A table of surface energy, mean nearest-neighbour distance and work function for films with (100) faces

We start with 13 films with (100) faces. Their surface energy, mean nearest-neighbour distance and work function were calculated with PBEsol in the unnamed plane-wave code, and the table shows the results.

```
crystal         crystal structure    film  surface energy (J/m²)  mean nearest-neighbour distance (Å)  work function (eV)
ThNi(100)                    Pnma   6.9 Å                    1.6                                 2.67                2.82
Hf2Si(100)                 I4/mcm   9.8 Å                    2.8                                 2.68                3.09
NaMnP(100)                 P4/nmm  11.1 Å                    1.2                                 2.47                3.20
Zr2Ga(100)                 I4/mcm  13.2 Å                    2.2                                 2.74                3.23
CaNiGe(100)                P4/nmm  10.3 Å                    1.0                                 2.51                3.34
RuSn2(100)                 I4/mcm   6.4 Å                    1.1                                 2.64                4.07
YNi2B2C(100)               I4/mmm   7.0 Å                    2.5                                 1.82                4.18
Al2NiPt(100)               I4/mmm   6.2 Å                    1.5                                 2.50                4.87
Cu3SbTe4(100)               I-42m  12.1 Å                    0.5                                 2.53                4.87
PdSe2(100)                   Pa-3  12.6 Å                    0.4                                 2.46                4.90
FeNi(100)                    C2/m  12.2 Å                    2.3                                 2.44                5.02
CoNiIrSi6(100)               Imm2   7.6 Å                    1.7                                 2.32                5.02
SmClO(100)                 P4/nmm   3.9 Å                    0.4                                 2.40                5.61
```

If you sort the table by mean nearest-neighbour distance, you will find that a larger mean nearest-neighbour distance generally means a smaller work function. Not every pair follows this pattern. Compare RuSn2(100) and NaMnP(100): RuSn2(100) has the larger mean nearest-neighbour distance, 2.64 Å to 2.47 Å, and still its work function, 4.07 eV, is larger than the 3.20 eV of NaMnP(100).